Crystals of space group I4/mmm and their density and volume per atom

The table below lists the density and volume per atom of 9 crystals of space group I4/mmm, calculated with RPBE+D4 in VASP. The mean atomic mass column needs no calculation of the crystal. The formula fixes it.

\begin{tabular}{lrrr}
\hline
crystal & density (g/cm³) & mean atomic mass (u) & volume per atom (Å³) \\
\hline
I & 6.00 & 126.9 & 35.1 \\
Sn & 7.49 & 118.7 & 26.3 \\
In & 7.27 & 114.8 & 26.2 \\
Sb & 7.87 & 121.8 & 25.7 \\
Ga & 6.81 & 69.7 & 17.0 \\
TiAl3 & 3.48 & 32.2 & 15.4 \\
WSi2 & 10.13 & 80.0 & 13.1 \\
MoSi2 & 6.50 & 50.7 & 13.0 \\
Cu & 9.32 & 63.5 & 11.3 \\
\hline
\end{tabular}

Start with the extremes: the volume per atom is largest for I, at 35.1 Å³, and smallest for Cu, at 11.3 Å³. Compare the volume per atom and mean atomic mass columns: a larger volume per atom tends to go with a higher mean atomic mass. An exception is TiAl3: its volume per atom is larger than that of Cu (15.4 Å³ against 11.3 Å³), yet its mean atomic mass is lower (32.2 u against 63.5 u).